The table below lists the volume per atom, formation energy and band gap of 12 crystals of space group C2/m that contain oxygen, all calculated with r2SCAN in the unnamed code.

```
crystal,volume per atom (Å³),formation energy (eV/atom),band gap (eV)
W2S5O,27.04,-0.51,0.00
AlNi2Cu3O6,10.19,-1.39,0.00
TiTa2NbO8,11.49,-2.93,0.00
MgVO2,9.57,-2.59,1.60
Na2Cu2TeO6,12.27,-1.28,1.61
NaLi2Rh3O6,9.90,-1.39,1.77
HfMoO5,14.32,-2.74,2.37
ScAl2Cu3O6,10.78,-2.36,2.38
ZrHfGe2O8,11.34,-2.52,2.56
Sr4GeSnO8,13.84,-2.66,3.53
SrCa4O5,14.46,-3.15,4.08
ZrSiO4,12.18,-3.20,4.88
```

The volume per atom is largest for W2S5O, at 27.04 Å³, and smallest for MgVO2, at 9.57 Å³. Knowing the volume per atom of a crystal here tells you little about its band gap, since the two show no clear connection.